**Calculated volume per atom and formation energy of crystals of space group P-3m1**

The table lists the volume per atom and formation energy of 18 crystals of space group P-3m1, which we calculate with optB88-vdW in CP2K. The column for the mean atomic mass follows from each formula and needs no calculation.

| crystal | volume per atom (Å³) | mean atomic mass (u) | formation energy (eV/atom) |
|---|---|---|---|
| PtSnTe4 | 29.587 | 137 | -0.207 |
| AlAuTe2 | 25.694 | 120 | -0.088 |
| CdGe2I6 | 37.821 | 113 | -0.818 |
| Hf5Se8S2 | 24.991 | 106 | -1.533 |
| PtSnSe4 | 24.349 | 105 | -0.320 |
| RhRu | 14.140 | 102 | -0.010 |
| Sc2Ge2Te5 | 29.736 | 97 | -0.726 |
| Hf3Se2S4 | 23.325 | 91 | -1.732 |
| CdGe2Br6 | 29.875 | 82 | -1.005 |
| TiMo2Se6 | 21.493 | 79 | -0.668 |
| Sc2GaInSe6 | 26.720 | 75 | -0.968 |
| PtSnS4 | 21.238 | 74 | -0.501 |
| TaSnS4 | 21.351 | 71 | -0.702 |
| TaNbS4 | 19.713 | 67 | -1.322 |
| Zr3Se2S4 | 23.848 | 62 | -1.680 |
| ZrNb2N3 | 11.239 | 53 | -1.504 |
| TiSnS4 | 21.586 | 49 | -0.979 |
| ZrTi2N3 | 10.502 | 38 | -1.967 |

The table shows a tendency for the volume per atom to increase with the mean atomic mass. A case that does not fit is the comparison of RhRu (mean atomic mass 102 u, volume per atom 14.140 Å³) with Zr3Se2S4 (mean atomic mass 62 u, volume per atom 23.848 Å³), where the higher mean atomic mass is accompanied by a smaller volume per atom. Another exception concerns Hf5Se8S2 and CdGe2Br6. The mean atomic mass of Hf5Se8S2 reaches 106 u, while that of CdGe2Br6 is 82 u, but the volume per atom of Hf5Se8S2 is smaller at 24.991 Å³ compared with 29.875 Å³ for CdGe2Br6. The volume per atom rises steadily through the series PtSnS4 21.238 Å³, PtSnSe4 24.349 Å³, PtSnTe4 29.587 Å³, in which one element descends its group. Averaging over the 3 crystals that contain germanium, we obtain a volume per atom of 32.477 Å³. The remaining crystals average 21.318 Å³. The largest value of the volume per atom belongs to CdGe2I6 (37.821 Å³) and the smallest to ZrTi2N3 (10.502 Å³).